### Elastic constant C33, elastic constant C13 and Debye temperature for a set of crystals of space group P4/mmm

The table below lists the elastic constant C33, elastic constant C13 and Debye temperature of 10 crystals of space group P4/mmm, as calculated with PBE in VASP. The mean atomic mass in the table is not a result of the calculations but follows directly from the chemical formula. Such calculations leave open whether all of these crystals are accessible in practice. Some of them exist only as theoretical structures.

\begin{tabular}{lrrrr}
\hline
crystal & C33 (GPa) & C13 (GPa) & mean atomic mass (u) & elastic Debye temperature (K) \\
\hline
K2BrCl & 43 & 4 & 48.39 & 178.22 \\
Pb2TeS & 111 & 10 & 143.51 & 193.66 \\
YPbPS & 154 & 21 & 89.78 & 296.97 \\
Mg2TeS & 111 & 31 & 52.07 & 363.82 \\
LaIn2Sn & 77 & 35 & 121.81 & 205.98 \\
SrZrAl2O6 & 346 & 106 & 32.88 & 754.75 \\
HfSiCN & 447 & 120 & 58.15 & 531.95 \\
Pd2SiGe & 163 & 126 & 78.39 & 218.63 \\
Al3Ni2Rh & 223 & 142 & 50.21 & 497.67 \\
Pt2SiGe & 183 & 153 & 122.72 & 145.41 \\
\hline
\end{tabular}

Taken as a whole, the data suggest that a higher elastic constant C33 is usually accompanied by a higher elastic constant C13. The tendency does not hold for HfSiCN and Pt2SiGe. With an elastic constant C33 of 447 GPa, HfSiCN exceeds Pt2SiGe (183 GPa) in this respect, but its elastic constant C13 of 120 GPa is lower than that of Pt2SiGe, which is 153 GPa. A mean elastic constant C13 of 133 GPa is found for the 3 entries that contain silicon, compared with 50 GPa for the rest of the table.